**Crystals that contain palladium, maximum atomic spin moment, degree of spin polarisation near the Fermi level and density of states near the Fermi level**

Calculated maximum atomic spin moment, degree of spin polarisation near the Fermi level and density of states near the Fermi level for 12 crystals that contain palladium (PBE, GPAW 26.7.0). Structures were relaxed beforehand with PBEsol. The mean atomic mass is not a calculated result but follows from the formula.

| crystal | mean atomic mass (u) | max. spin moment of an atom (μB) | degree of spin polarisation (%) | DOS within 0.2 eV of the Fermi level (states/eV per atom) |
|---|---|---|---|---|
| MnFeCoPd (Pmmm) | 69.03 | 3.38 | 54.0 | 0.9 |
| Co3Pd (Pmmm) | 70.80 | 1.80 | 71.9 | 1.0 |
| Fe2Pd (Immm) | 72.70 | 2.73 | 67.6 | 0.9 |
| Ni2Pd (Immm) | 74.60 | 0.75 | 80.7 | 1.6 |
| Fe2Co3Pd3 (P4mm) | 75.97 | 2.93 | 57.8 | 0.8 |
| FePd (WC type) | 81.13 | 2.82 | 68.4 | 0.9 |
| FePd (R-3m) | 81.13 | 2.84 | 66.5 | 0.8 |
| MnFePdPt (Pmmm) | 103.07 | 3.35 | 42.5 | 1.1 |
| Fe2PdPt (Pmmm) | 103.30 | 2.86 | 45.9 | 0.6 |
| MnCoPdPt (Pmmm) | 103.84 | 3.26 | 17.4 | 1.1 |
| MnPdTe2 (P-3m1) | 104.14 | 3.42 | 17.5 | 0.5 |
| FeCoAuPd (Pmmm) | 104.54 | 2.97 | 63.9 | 0.8 |

Of all entries, MnPdTe2 shows the largest maximum atomic spin moment (3.42 μB) and Ni2Pd the smallest (0.75 μB). In crystals whose degree of spin polarisation near the Fermi level is higher, the maximum atomic spin moment is mostly smaller. The trend fails for MnFeCoPd and MnCoPdPt. Although the degree of spin polarisation near the Fermi level of MnFeCoPd is higher (54.0 %, against 17.4 %), its maximum atomic spin moment is larger, at 3.38 μB against 3.26 μB. FeCoAuPd and Fe2PdPt also go against the trend. FeCoAuPd has the higher degree of spin polarisation near the Fermi level (63.9 % against 45.9 %), yet its maximum atomic spin moment is larger (2.97 μB against 2.86 μB).